## Exercise: mean nearest-neighbour distance and minimum direct gap across films with (101) faces

Consider 14 films with (101) faces. For each of them, mean nearest-neighbour distance and minimum direct gap were calculated with r2SCAN, using the unnamed code, and the results are collected in the table.

| crystal | crystal structure | film | mean nearest-neighbour distance (Å) | minimum direct gap (eV) |
|---|---|---|---|---|
| SiO2(101) | rutile | 9.0 Å | 1.677 | 4.98 |
| LiCuS(101) | P4_2/mmc | 6.4 Å | 2.324 | 1.23 |
| CaWO4(101) | I4_1/a | 9.5 Å | 1.875 | 4.83 |
| HfO2(101) | P4_2/nmc | 8.8 Å | 2.059 | 4.97 |
| TiO2(101) | I4_1/amd | 7.0 Å | 1.851 | 3.67 |
| GeO2(101) | rutile | 4.8 Å | 1.733 | 4.19 |
| ZrO2(101) | P4_2/nmc | 14.7 Å | 2.067 | 4.30 |
| Mg4SiGe(101) | P4/mmm | 14.5 Å | 2.721 | 0.71 |
| BeO(101) | P4_2/mnm | 4.6 Å | 1.518 | 6.00 |
| LaNbO4(101) | I4_1/a | 9.7 Å | 1.947 | 4.67 |
| Sr3Al2O6(101) | I4/mmm | 11.0 Å | 2.022 | 3.48 |
| MgTaNbO6(101) | P-42_1m | 8.4 Å | 1.896 | 3.28 |
| Ba3Lu2O6(101) | I4/mmm | 12.6 Å | 2.250 | 3.07 |
| CO2(101) | P4_12_12 | 9.9 Å | 1.299 | 5.52 |

Mean nearest-neighbour distance and minimum direct gap tend to move in opposite directions here, a larger mean nearest-neighbour distance mostly coming with a smaller minimum direct gap. HfO2(101) runs against this trend. Its mean nearest-neighbour distance is larger than that of TiO2(101) (2.059 Å against 1.851 Å), yet its minimum direct gap is larger (4.97 eV against 3.67 eV).